The values in the table were obtained from PET-MAD-S 1.6 calculations in UPET and cover the density and mean nearest-neighbour distance of 11 crystals of space group Cm. The column for mean atomic mass was filled in from the formulas, not from the calculations.

| crystal | density (g/cm³) | mean atomic mass (u) | mean nearest-neighbour distance (Å) |
|---|---|---|---|
| MgZnO2 | 4.3 | 30 | 1.96 |
| AlGa2N3 | 5.2 | 35 | 1.91 |
| Ga3AlN4 | 5.4 | 37 | 1.92 |
| GaIn3N4 | 6.8 | 59 | 2.05 |
| AlGaIn3P5 | 4.2 | 60 | 2.43 |
| Li4Cu3Au3Ge2 | 8.2 | 80 | 2.60 |
| Cd6TeS5 | 5.0 | 80 | 2.57 |
| Ta2Nb2AsP3 | 9.1 | 89 | 2.54 |
| CdHgS2 | 6.1 | 94 | 2.55 |
| Hf2Ta4WC7 | 14.1 | 96 | 2.22 |
| Cd5Te4S | 5.5 | 110 | 2.75 |

On the whole, the mean atomic mass was higher where the mean nearest-neighbour distance was larger, although the tendency was not strict. Against this tendency, Li4Cu3Au3Ge2 had a larger mean nearest-neighbour distance than Hf2Ta4WC7 (2.60 Å against 2.22 Å) but a mean atomic mass that was lower (80 u against 96 u). In this set, the mean nearest-neighbour distance was largest for Cd5Te4S, with 2.75 Å, and smallest for AlGa2N3, with 1.91 Å.